The distance to the site's neighbours and maximum atomic spin moment of 7 point defects in crystals that contain lead were determined by HSE06 calculations in the unnamed plane-wave code and are presented below.

| crystal | crystal structure | defect | mean distance to neighbours (Å) | max. spin moment of an atom (μB) |
|---|---|---|---|---|
| PbSe | rock salt | V-doped, cell of 32 atoms | 2.8351 | 2.767 |
| PbSe2 | I4/mcm | 25% V | 2.8970 | 2.726 |
| CaRuPb2O6 | R-3 | Bi-doped, cell of 30 atoms | 2.3560 | 1.719 |
| PbS | rock salt | Ni-doped, cell of 32 atoms | 2.9445 | 1.570 |
| PbTe | rock salt | 6.25% Re | 2.7828 | 0.797 |
| Ti3PbO7 | P2_1/m | Ag-doped, cell of 44 atoms | 2.2696 | 0.522 |
| PbTiO3 | P4mm | As-doped, cell of 40 atoms | 1.9197 | 0.163 |

Crystals with a larger distance to the site's neighbours tend to have a larger maximum atomic spin moment. One departure from the trend concerns Ni-doped PbS and V-doped PbSe: the distance to the site's neighbours of Ni-doped PbS is larger (2.9445 Å versus 2.8351 Å), yet its maximum atomic spin moment (1.570 μB) is smaller than that of V-doped PbSe (2.767 μB).

Averaged over the 3 crystals that contain oxygen, the maximum atomic spin moment is 0.801 μB. The other crystals average 1.965 μB. Of all entries, V-doped PbSe shows the largest maximum atomic spin moment, 2.767 μB, whereas the maximum atomic spin moment of As-doped PbTiO3, 0.163 μB, is the smallest.